Band gap on the k-point mesh and net spin moment per atom of crystals that contain oxygen

r2SCAN calculations in VASP 6.6.1 gave the band gap on the k-point mesh and net spin moment per atom listed here for 13 crystals that contain oxygen. All structures had been relaxed with PBE+U first. A gap below 0.1 eV counts as zero.

| crystal | gap on the k-point mesh (eV) | net moment per atom (μB) |
|---|---|---|
| SrCr2Ga2O7 (C2/c) | 1.1 | 0.50 |
| TaCrAgO5 (C2/c) | 0.7 | 0.25 |
| Nb6FePb2O18 (R3) | 1.2 | 0.15 |
| Cs2MnI6O18 (R-3) | 2.1 | 0.11 |
| Li3LuV4O12 (P1) | 0.2 | 0.10 |
| CoNi3Ag4O8 (C2/m) | 0.0 | 0.06 |
| Sr2VMoO6 (Fmm2) | 0.0 | 0.03 |
| Sr3MnRu2O9 (P6_3mc) | 0.6 | 0.00 |
| Na2Mn3AsO8 (R-3m) | 0.1 | 0.00 |
| TiV4Pb5O15 (Cmm2) | 1.1 | 0.00 |
| SrAlFeO4 (C2) | 2.5 | 0.00 |
| Rb2K4Co2O5 (P4_2/mnm) | 1.3 | 0.00 |
| KSr2V3O10 (P4/mmm) | 0.2 | 0.00 |

These data show no clear trend of net spin moment per atom with band gap on the k-point mesh.